The maximum shift of a host atom, maximum gap near the Fermi level, outward shift of the neighbours and defect formation energy of point defects in crystals that contain carbon from calculation

Every value in the table below is a calculated one: GPAW was used with PBE to obtain the maximum shift of a host atom, maximum gap near the Fermi level, outward shift of the neighbours and defect formation energy of 6 point defects in crystals that contain carbon.

| crystal | crystal structure | defect | max. shift of a host atom (Å) | max. gap near the Fermi level (eV) | mean outward shift of neighbours (Å) | defect formation energy (eV) |
|---|---|---|---|---|---|---|
| TiSiC2 | P3m1 | Ti-on-Si antisite (site 1 of 2), cell of 32 atoms | 0.11 | 1.0 | 0.09 | 0.4 |
| CaMgC4 | Cm | C vacancy (site 4 of 4), cell of 23 atoms | 0.81 | 0.5 | -0.81 | 2.7 |
| SiC7 | P-42m | C vacancy (site 2 of 3), −1% biaxial strain in the (001) plane, cell of 31 atoms | 0.25 | 0.9 | 0.03 | 3.1 |
| SiC | P3m1 | C vacancy (site 3 of 5), cell of 39 atoms | 0.11 | 0.7 | 0.01 | 3.5 |
| Si3GeC4 | P3m1 | C vacancy (site 4 of 4), cell of 31 atoms | 0.12 | 0.2 | 0.00 | 3.9 |
| ScAlCS | Pmm2 | S vacancy, cell of 31 atoms | 0.08 | 0.4 | -0.04 | 4.0 |

At one end of the range is the Ti-on-Si antisite in TiSiC2, whose maximum gap near the Fermi level is largest in the table at 1.0 eV, and at the other end is the C vacancy in Si3GeC4, whose maximum gap near the Fermi level is smallest, at 0.2 eV. If you sort the table by maximum gap near the Fermi level, you will find that a larger maximum gap near the Fermi level generally means a lower defect formation energy. Not every pair follows this pattern. Compare the C vacancy in SiC7 and the C vacancy in CaMgC4: the C vacancy in SiC7 has the larger maximum gap near the Fermi level, 0.9 eV to 0.5 eV, and still its defect formation energy, 3.1 eV, is higher than the 2.7 eV of the C vacancy in CaMgC4.

The defects are taken as neutral. Their energies are given for atoms exchanged with the pure elements.